Films with (010) faces: minimum direct gap, electron affinity and surface energy

The table lists the minimum direct gap, electron affinity and surface energy of 10 films with (010) faces. All values were calculated with LDA in VASP.

| crystal | crystal structure | film | minimum direct gap (eV) | electron affinity (eV) | surface energy (J/m²) |
|---|---|---|---|---|---|
| ZrTiO4(010) | Pc | 9.8 Å | 3.6 | 4.3 | 1.203 |
| Na2SO4(010) | Fddd | 4.8 Å | 4.7 | 2.1 | 0.399 |
| CsPbBr3(010) | Pnma | 6.7 Å | 3.3 | 2.7 | 0.279 |
| Al2Ga3P5(010) | Cm | 5.7 Å | 0.6 | 5.4 | 1.092 |
| Ge2SiN4(010) | P2_1/m | 7.5 Å | 1.0 | 5.2 | 2.599 |
| GaAlAs2(010) | Cm | 9.9 Å | 1.5 | 4.2 | 0.771 |
| V2O5(010) | Pmmn | 5.8 Å | 1.6 | 5.5 | 0.848 |
| TiO2(010) | Pnma | 3.7 Å | 3.5 | 4.7 | 0.513 |
| GeSnTe2(010) | Cm | 8.5 Å | 0.5 | 4.3 | 0.391 |
| GeSnS2(010) | Cm | 7.7 Å | 0.8 | 4.1 | 0.328 |

The surface energy of Ge2SiN4(010) is the highest in this set, at 2.599 J/m². At the other end, CsPbBr3(010) has a surface energy of 0.279 J/m². In this table, surface energy and electron affinity mostly rise together. A few crystals may depart from this. An example against the trend is ZrTiO4(010). Its surface energy of 1.203 J/m² exceeds the 0.848 J/m² of V2O5(010). Its electron affinity of 4.3 eV is nonetheless smaller than that of V2O5(010), which is 5.5 eV.